For 6 point defects in crystals that contain selenium, the defect formation energy and maximum atomic spin moment were calculated with PBEsol. The calculations were run in VASP, and the results are collected in the table below.

| crystal | crystal structure | defect | defect formation energy (eV) | max. spin moment of an atom (μB) |
|---|---|---|---|---|
| MnSeO4 | Cmcm | Mn vacancy, cell of 35 atoms | 2.10 | 4.277 |
| MnBi2Se4 | C2/m | Mn-on-Bi antisite (6-fold site), cell of 28 atoms | 0.46 | 4.157 |
| Cr2Se3 | R-3 | O interstitial, cell of 31 atoms | -0.53 | 2.649 |
| Al2SeS | – | Al vacancy (next to 1 Al and 3 Se), sheet, cell of 35 atoms | 2.51 | 0.065 |
| GaMo4Se8 | F-43m | Se vacancy (3-fold site), cell of 25 atoms | 3.60 | 0.026 |
| Cd2SeS | P3m1 | Cd vacancy (next to 1 S and 3 Se), cell of 31 atoms | 3.29 | 0.019 |

Where the maximum atomic spin moment is larger, the defect formation energy is mostly lower. The tendency does not hold for the Mn vacancy in MnSeO4 and the O interstitial in Cr2Se3: the Mn vacancy in MnSeO4 has the larger maximum atomic spin moment, 4.277 μB against 2.649 μB, but a higher defect formation energy, 2.10 eV against -0.53 eV. The defect formation energy ranges from -0.53 eV for the O interstitial in Cr2Se3 to 3.60 eV for the Se vacancy in GaMo4Se8.

The defects are neutral. Their energies refer to atoms exchanged with the pure elements.